### Table of calculated mean nearest-neighbour distance and effective hole mass: crystals that contain oxygen

This table gives calculated values, not measured ones: the mean nearest-neighbour distance and effective hole mass of 13 crystals that contain oxygen, obtained with PBEsol in VASP.

```
crystal        structure  mean nearest-neighbour distance (Å)  hole mass (mₑ)
Li2MgC2O6            R-3                                1.488            3.97
LaAl2Cu3O6          C2/m                                1.896            2.23
HfSiSn2O8           Immm                                1.910            1.61
Cd4SiGeO8           P2/m                                1.980            2.20
AgNbO3               R-3                                1.996            2.06
La4Ti3O12            R-3                                2.015            1.22
NaGdTi2O6          I-42m                                2.036            1.00
La4AlGa3O12          R-3                                2.036            1.71
ZrHfTi2Pb4O12       I4mm                                2.040            0.52
HfTiPb2O6           Imm2                                2.041            0.49
ScTa2AgO7         P4/mmm                                2.067            1.15
La4Zr2HfO12          R-3                                2.131            1.08
Ba3In2O5F2        I4/mmm                                2.335            0.79
```

- Ranking the crystals by mean nearest-neighbour distance and by effective hole mass gives broadly opposite orders, with a larger mean nearest-neighbour distance usually meaning a smaller effective hole mass.
- The tendency does not hold between La4Zr2HfO12 and ZrHfTi2Pb4O12: the mean nearest-neighbour distance is 2.131 Å for La4Zr2HfO12 and 2.040 Å for ZrHfTi2Pb4O12, but the effective hole mass is 1.08 mₑ for La4Zr2HfO12 and 0.52 mₑ for ZrHfTi2Pb4O12, so La4Zr2HfO12 has the larger effective hole mass.
- A further exception is AgNbO3. Compared with HfSiSn2O8, it shows a larger mean nearest-neighbour distance (1.996 Å versus 1.910 Å) but an effective hole mass that is larger (2.06 mₑ versus 1.61 mₑ).
- The largest mean nearest-neighbour distance belongs to Ba3In2O5F2 (2.335 Å), the smallest to Li2MgC2O6 (1.488 Å).

Calculations of this kind do not show whether all of these crystals can be made, and some of them exist only on paper.